## Calculated work function, surface energy and density of states near the Fermi level of films with (0001) faces

We calculated the work function, surface energy and density of states near the Fermi level for 9 films with (0001) faces with PBE in CP2K. The results are given in the table.

| crystal | crystal structure | film | work function (eV) | surface energy (J/m²) | DOS within 0.2 eV of the Fermi level (states/eV per atom) |
|---|---|---|---|---|---|
| Li2AuP(0001) | P6_3/mmc | 11.7 Å | 1.824 | 0.42 | 0.1 |
| Zn(0001) | hcp | 9.8 Å | 4.095 | 0.31 | 0.2 |
| AlCo2Si2(0001) | P-3m1 | 9.3 Å | 4.901 | 1.63 | 0.3 |
| Zn3Cu(0001) | P6_3/mmc | 4.3 Å | 4.333 | 0.77 | 0.4 |
| Nb3Te4(0001) | P6_3/m | 3.7 Å | 4.252 | 0.43 | 0.7 |
| TaSi2(0001) | P6_222 | 8.8 Å | 4.376 | 2.42 | 0.8 |
| Hf3Sb(0001) | P6_3/mmc | 5.2 Å | 4.021 | 1.22 | 1.1 |
| ZnPd3(0001) | P6_3/mmc | 6.8 Å | 4.966 | 1.23 | 1.1 |
| WPb2(0001) | P6_222 | 7.6 Å | 4.270 | 0.56 | 1.3 |

The table showed a tendency for the work function to be larger in crystals whose surface energy was higher. For TaSi2(0001) compared with ZnPd3(0001), the tendency was reversed. The surface energy was 2.42 J/m² against 1.23 J/m², while the work function was 4.376 eV against 4.966 eV, so TaSi2(0001) had the higher surface energy and still the smaller work function.

Likewise, Hf3Sb(0001) did not follow the pattern. Its surface energy was 1.22 J/m², higher than the 0.43 J/m² of Nb3Te4(0001), while its work function was 4.021 eV and thus smaller than the 4.252 eV found for Nb3Te4(0001). Of all entries, TaSi2(0001) had the highest surface energy (2.42 J/m²) and Zn(0001) the lowest surface energy (0.31 J/m²).